Minimum direct gap, ionisation energy and electron affinity for a set of films that contain selenium

I calculated minimum direct gap, ionisation energy and electron affinity for 17 films that contain selenium with HSE03, using VASP. The results are collected in the table below. I took the crystal structures from a previous relaxation with PBEsol.

```
crystal           crystal structure                   film  minimum direct gap (eV)  ionisation energy (eV)  electron affinity (eV)
SnSe(110)                 rock salt                  8.4 Å                     1.01                    4.70                     3.7
AlCuSe2(110)                  I-42d                  7.9 Å                     2.45                    6.00                     3.9
CdPbSeS(11-20)                  R3m                  8.2 Å                     2.15                    5.20                     3.4
Mg2SeS(11-20)                  R-3m                  9.4 Å                     1.76                    5.30                     3.5
MgHg2SeS2(100)                I-4m2                  8.4 Å                     1.72                    6.07                     4.3
LaCuSeO(100)                 P4/nmm                  4.0 Å                     1.90                    4.47                     2.6
Be3CdSeS3(11-20)                R3m                  5.4 Å                     2.50                    6.30                     3.8
Zn3CdHgSe5(100)                Imm2                  4.1 Å                     2.41                    5.86                     3.5
Te2Se(100)                       C2                 10.8 Å                     0.94                    4.99                     4.1
Zn5TeSe2S2(100)                Imm2                  6.0 Å                     2.23                    5.57                     3.5
Sn2SeS(110)                       –  8 Å, S at the surface                     1.10                    4.70                     3.7
Zn3BeSeS3(11-20)               P3m1                  9.4 Å                     3.44                    6.28                     2.8
ZnHgSe2(11-20)                 P3m1                  8.3 Å                     1.93                    6.07                     4.1
Pb3SeS2(10-10)                P-3m1                  3.7 Å                     1.17                    4.58                     3.4
PbSe(001)                 rock salt                 12.2 Å                     1.20                    4.59                     3.4
Ge2SnSe2S(11-20)               P3m1                  7.9 Å                     1.22                    4.97                     3.8
CdHgSeS(11-20)                  R3m                  8.5 Å                     1.70                    6.05                     4.4
```

The ionisation energy and the minimum direct gap tend to rise together: a higher ionisation energy usually comes with a larger minimum direct gap. Te2Se(100) and LaCuSeO(100) are an exception. Te2Se(100) has the higher ionisation energy (4.99 eV against 4.47 eV). Yet its minimum direct gap is smaller, at 0.94 eV against 1.90 eV. The largest minimum direct gap in the table belongs to Zn3BeSeS3(11-20) (3.44 eV), the smallest to Te2Se(100) (0.94 eV).